Below are distance to the site's neighbours and change in volume per atom for 9 point defects in crystals that contain selenium. They come from calculations with r2SCAN, carried out in the unnamed code.

```
crystal,crystal structure,defect,mean distance to neighbours (Å),change in volume (%)
SnPb4Te2Se3,Cm,"Bi-doped, cell of 30 atoms",3.2123,-0.26
ThBiSe,P4/nmm,"Lu-doped, cell of 24 atoms",3.2052,-0.90
Pb3TeSeS,P3m1,"In-doped, cell of 24 atoms",2.9861,-0.99
Cd2Hg3Te3Se2,Cm,"Sb-doped, cell of 30 atoms",2.7440,0.86
Mo3Se4,R-3,12.5% Te,2.7389,1.80
Cd6TeSe5,P3m1,"In-doped, cell of 36 atoms",2.7316,1.03
Ag2SnTe2Se,Cm,"Cu-doped, cell of 36 atoms",2.5615,-1.36
ZnCd3Te2Se2,P3m1,"Cu-doped, cell of 32 atoms",2.5457,-0.86
HgSe,zinc blende,"Al-doped, cell of 32 atoms",2.4351,-0.58
```

There is no clear link between change in volume per atom and distance to the site's neighbours in this set. Bi-doped SnPb4Te2Se3 has the largest distance to the site's neighbours here, at 3.2123 Å, and Al-doped HgSe the smallest, at 2.4351 Å.